### Band gap and effective electron mass of crystals of space group Pm

Consider the 11 crystals of space group Pm in the table below, whose band gap and effective electron mass have been obtained from PBE calculations run in SIESTA. We start from structures that had already been relaxed with PBEsol. Note that the column for the mean atomic mass comes from the formula alone and not from the calculations. As a rule, PBE gives band gaps that are smaller than those found by measurement.

| crystal | mean atomic mass (u) | band gap (eV) | electron mass (mₑ) |
|---|---|---|---|
| BaHf2PbO6 | 79.75 | 3.73 | 0.82 |
| Al5GaSb3As3 | 66.22 | 0.67 | 0.11 |
| BaZr2PbO6 | 62.30 | 3.34 | 0.71 |
| Al5GaSbAs5 | 58.42 | 0.92 | 0.12 |
| BaTi2PbO6 | 53.63 | 1.93 | 0.82 |
| Ge3Sn3N8 | 49.01 | 0.84 | 0.17 |
| YAlGa2N4 | 38.92 | 1.77 | 0.22 |
| HfSi3Ge2N8 | 37.15 | 2.73 | 0.45 |
| ZnBe2CdO4 | 32.48 | 1.51 | 0.31 |
| YAl4Ga3N8 | 32.38 | 2.42 | 0.25 |
| Sc2GaBN4 | 28.31 | 1.85 | 0.79 |

- As a rule, though not without exceptions, a larger effective electron mass goes together with a larger band gap in this table.
- BaTi2PbO6 and BaZr2PbO6 go against this tendency. BaTi2PbO6 has the larger effective electron mass (0.82 mₑ against 0.71 mₑ), yet its band gap is smaller: 1.93 eV against 3.34 eV.
- A second exception appears when Sc2GaBN4 is compared with HfSi3Ge2N8. Sc2GaBN4 has the larger effective electron mass (0.79 mₑ against 0.45 mₑ), yet its band gap of 1.85 eV is smaller than the 2.73 eV found for HfSi3Ge2N8.
- The series BaTi2PbO6 0.82 mₑ, BaZr2PbO6 0.71 mₑ, BaHf2PbO6 0.82 mₑ replaces a single element by the next one down its group, yet the effective electron mass rises at some steps and falls at others.
- The 3 crystals that contain barium have a mean effective electron mass of 0.78 mₑ, while the others average 0.30 mₑ.